This table gives calculated substitution energy and density of states near the Fermi level for 9 point defects in crystals that contain tantalum. All values come from PBEsol calculations that we run in VASP 6.6.1.

| crystal | crystal structure | defect | substitution energy (eV) | DOS within 0.4 eV of the Fermi level (states/eV per atom) |
|---|---|---|---|---|
| TaV2 | cubic Laves | Hf-doped, cell of 24 atoms | 0.5 | 1.37 |
| TaIrO4 | Pmn2_1 | Ti-doped, cell of 24 atoms | -1.5 | 0.37 |
| TaWN2 | Pmm2 | Ti-doped, cell of 32 atoms | -1.9 | 0.36 |
| TaMo3N4 | P-3m1 | Cr-doped, cell of 32 atoms | 0.1 | 0.39 |
| TaNbAl6 | Cmmm | Zr-doped, −0.75% biaxial strain in the (010) plane, cell of 32 atoms | -0.1 | 0.19 |
| TaNbN2 | P-6 | P-doped, cell of 36 atoms | 4.0 | 0.15 |
| Ta2AgSb3 | P-4m2 | Pt-doped, cell of 24 atoms | -1.1 | 0.51 |
| Ti3Ta3Al2C4 | P3m1 | Hf-doped, cell of 48 atoms | 0.2 | 0.33 |
| TiTaC2 | Pmmn | Hf-doped, cell of 32 atoms | 0.1 | 0.30 |

The highest density of states near the Fermi level we find is that of Hf-doped TaV2, 1.37 states/eV per atom, and the lowest density of states near the Fermi level is that of P-doped TaNbN2, 0.15 states/eV per atom. The density of states near the Fermi level does not follow the substitution energy in any clear way here.

All defects here are neutral. Their energies refer to atoms exchanged with the pure elements.